Results for crystals of space group P1: formation energy and transverse speed of sound

The table below lists the formation energy and transverse speed of sound of 11 crystals of space group P1. All values were calculated with MACE-MPA-0+D3(BJ) in MACE.

```
crystal         formation energy (eV/atom)  transverse speed of sound (km/s)
SiGe3N4O2                          -0.9703                               3.8
GaInP6O18                          -2.2900                               3.5
Be2SiGeAs3P                        -0.2119                               3.3
Al3Ga2InAs2P4                      -0.4097                               3.2
CaAlGa3O7                          -2.5399                               3.0
MgZn3Si2Ge2O12                     -2.2428                               2.9
HfSiGe2N4O2                        -1.2803                               2.9
ZrSi3Ge2O12                        -2.6284                               2.6
Ge2SnS4O2                          -0.7633                               2.0
Sn4S7O                             -0.5137                               2.0
Zn2Ag4Si2S5O3                      -0.9165                               1.8
```

No crystal here exceeds Be2SiGeAs3P in formation energy, which reaches -0.2119 eV/atom, and none falls below ZrSi3Ge2O12, which comes to -2.6284 eV/atom. Between the formation energy and the transverse speed of sound, no consistent trend can be seen here. For the 3 crystals that contain sulfur, the formation energy averages -0.7312 eV/atom. The others average -1.5717 eV/atom.